**Crystals of space group Cmmm that contain oxygen: shear modulus, lattice parameter a and minimum optical phonon frequency**

We report the shear modulus, lattice parameter a and minimum optical phonon frequency of 19 crystals of space group Cmmm that contain oxygen, calculated at the PBEsol level with VASP.

```
crystal	shear modulus (GPa)	a (Å)	min. optical phonon at Γ (cm⁻¹)
ZrTeO4	70.8	6.975	-239.2
HfSiO4	138.0	6.329	141.8
ZrSiO4	126.9	6.372	133.7
IrRuO4	102.3	6.324	187.4
SiSn2PbO8	90.0	6.569	84.3
TiSiO4	149.7	6.239	91.6
GePbO4	52.5	6.623	48.6
NbMnO4	76.3	6.476	82.6
ZrSnO4	91.0	6.805	118.3
MgZnO2	33.0	7.752	62.9
Si3CO8	125.8	5.879	-652.9
HgPt3O6	69.8	7.271	71.5
YNbO4	77.6	6.889	-179.7
SnSiO4	128.8	6.275	135.0
CrSnO4	95.6	6.503	120.6
GeTeO4	76.6	6.755	70.0
MoSiO4	163.2	6.343	133.7
TiSnO4	99.4	6.633	-95.6
VMnO4	120.0	6.290	160.9
```

- Shear moduli range from 33.0 GPa for MgZnO2 to 163.2 GPa for MoSiO4.
- Crystals with a larger lattice parameter a tend to have a lower shear modulus.
- This does not hold for MoSiO4 and Si3CO8: MoSiO4 has the larger lattice parameter a (6.343 Å against 5.879 Å), but its shear modulus is higher (163.2 GPa against 125.8 GPa).
- For IrRuO4 and MoSiO4, the lattice parameters a almost coincide at 6.324 Å and 6.343 Å, while the shear moduli are 102.3 GPa and 163.2 GPa.

Any negative frequency in this table represents an imaginary phonon mode. Such modes indicate that the structure is unstable in its present form.